Computed values for films with (100) faces that contain oxygen: work function and maximum atomic spin moment

For 8 films with (100) faces that contain oxygen I ran LDA calculations in VASP. The table shows the resulting work function and maximum atomic spin moment.

\begin{tabular}{lrrrr}
\hline
crystal & crystal structure & film & work function (eV) & max. spin moment of an atom (μB) \\
\hline
Li2FeNiO4(100) & I-4m2 & 5.9 Å & 4.49 & 2.905 \\
Mn2SO3(100) & – & 9 Å, S at the surface & 5.99 & 2.637 \\
MnO2(100) & – & 9 Å, O at the surface & 6.74 & 2.615 \\
Mn2SeO3(100) & – & 9 Å, Se at the surface & 5.42 & 2.575 \\
PrClO(100) & P4/nmm & 3.9 Å & 4.21 & 1.895 \\
MoSnO4(100) & Cmmm & 13.2 Å & 4.72 & 1.475 \\
V5S2O8(100) & – & 11 Å, S at the surface & 5.80 & 0.853 \\
TiVO4(100) & Cmmm & 6.4 Å & 5.74 & 0.740 \\
\hline
\end{tabular}

For these entries the work function and the maximum atomic spin moment look unrelated, at least without a clear trend one way or the other.